**Calculated lattice parameter b, formation energy, lattice parameter a and density of states near the Fermi level of crystals of space group Immm that contain carbon**

The lattice parameter b, formation energy, lattice parameter a and density of states near the Fermi level of 13 crystals of space group Immm that contain carbon were obtained from PBE calculations performed with GPAW and are collected in the table.

<table>
<tr><th>crystal</th><th>b (Å)</th><th>formation energy (eV/atom)</th><th>a (Å)</th><th>DOS within 0.2 eV of the Fermi level (states/eV per atom)</th></tr>
<tr><td>Ti2TaC3</td><td>4.392</td><td>−0.87</td><td>3.103</td><td>0.3</td></tr>
<tr><td>Ta2VC3</td><td>4.401</td><td>−0.57</td><td>3.109</td><td>0.4</td></tr>
<tr><td>Hf2TaC3</td><td>4.592</td><td>−0.91</td><td>3.244</td><td>0.2</td></tr>
<tr><td>Sc3NiC4</td><td>4.371</td><td>−0.52</td><td>3.444</td><td>0.3</td></tr>
<tr><td>Sc3FeC4</td><td>4.355</td><td>−0.52</td><td>3.382</td><td>0.4</td></tr>
<tr><td>Sc3CoC4</td><td>4.338</td><td>−0.54</td><td>3.427</td><td>0.4</td></tr>
<tr><td>NbV3SiC3</td><td>4.579</td><td>−0.02</td><td>4.469</td><td>0.7</td></tr>
<tr><td>NbMo3SiC3</td><td>4.630</td><td>0.28</td><td>4.590</td><td>0.7</td></tr>
<tr><td>TiTa2C3</td><td>4.437</td><td>−0.79</td><td>3.136</td><td>0.3</td></tr>
<tr><td>HfTa4C5</td><td>4.513</td><td>−0.74</td><td>3.186</td><td>0.3</td></tr>
<tr><td>TaNb2C3</td><td>4.473</td><td>−0.65</td><td>3.168</td><td>0.3</td></tr>
<tr><td>Sc3RuC4</td><td>4.500</td><td>−0.55</td><td>3.319</td><td>0.4</td></tr>
<tr><td>ZrTa4C5</td><td>4.508</td><td>−0.73</td><td>3.197</td><td>0.3</td></tr>
</table>

Where the formation energy is higher, the lattice parameter a is mostly larger too. A departure from this tendency is seen for Ta2VC3 and Hf2TaC3. Although the formation energy of Ta2VC3 (−0.57 eV/atom) is higher than that of Hf2TaC3 (−0.91 eV/atom), its lattice parameter a is smaller, at 3.109 Å against 3.244 Å.